Calculations with LDA in SIESTA yield the band gaps for 10 crystals of space group I-4m2 that contain tin. These values make up the table. Before these calculations, the structures were relaxed with PBE. The formula alone fixes the mean atomic mass listed in the table.

| crystal | band gap (eV) | mean atomic mass (u) |
|---|---|---|
| HfSi2SnO8 | 2.3 | 40.11 |
| HfGe2SnO8 | 1.8 | 47.54 |
| Si4SnC5 | 1.1 | 29.11 |
| Si6SnC7 | 1.0 | 26.52 |
| Si2Sn | 0.2 | 58.29 |
| GaSn | 0.0 | 94.22 |
| SnPb | 0.0 | 162.95 |
| SnBi2Te2S2 | 0.0 | 122.28 |
| In2SnTe2S2 | 0.0 | 95.38 |
| SnAs2Te2S2 | 0.0 | 83.98 |

Where the mean atomic mass is higher, the band gap is usually smaller. One exception is HfSi2SnO8. Its mean atomic mass of 40.11 u exceeds the 26.52 u of Si6SnC7, but its band gap (2.3 eV) is larger than that of Si6SnC7 (1.0 eV). A mean band gap of 0.0 eV holds for the 3 crystals that contain sulfur. The rest have a mean of 0.9 eV.